## The mean nearest-neighbour distance and density of crystals that contain tellurium as calculated

Using the unnamed code with rVV10, the mean nearest-neighbour distance and density were calculated for 11 crystals that contain tellurium, and the table below presents them side by side. While the other values are calculated, the mean atomic mass simply follows from the chemical formula of each crystal.

| crystal | structure | mean atomic mass (u) | mean nearest-neighbour distance (Å) | density (g/cm³) |
|---|---|---|---|---|
| GaTe | Cm | 99 | 2.601 | 5.2 |
| Au2Ge2Te5 | P3m1 | 131 | 2.919 | 8.0 |
| ZrMo3Te8 | Pm | 117 | 2.804 | 7.1 |
| GeTe | Ibam | 100 | 2.816 | 4.5 |
| GeSnBi4Te8 | C2/m | 146 | 3.110 | 7.0 |
| YGa3GeTe7 | P3m1 | 105 | 2.899 | 5.8 |
| TaNbTeSe3 | P3m1 | 106 | 2.670 | 7.3 |
| GeSnTeSe | R3m | 99 | 2.892 | 5.6 |
| W2TeS3 | P3m1 | 99 | 2.502 | 8.0 |
| Mo4Te5S3 | Cm | 93 | 2.570 | 6.5 |
| Ga2Pb2Te5 | P-3m1 | 132 | 3.066 | 7.0 |

Crystals with a higher mean atomic mass tend to have a larger mean nearest-neighbour distance as well, although this is a tendency rather than a strict rule. Compare TaNbTeSe3 with GeSnTeSe: TaNbTeSe3 has the higher mean atomic mass, 106 u against 99 u, while its mean nearest-neighbour distance of 2.670 Å is smaller than the 2.892 Å of GeSnTeSe. GeSnBi4Te8 stands out with a mean nearest-neighbour distance of 3.110 Å, the largest in the table, while the mean nearest-neighbour distance of W2TeS3, at 2.502 Å, is the smallest.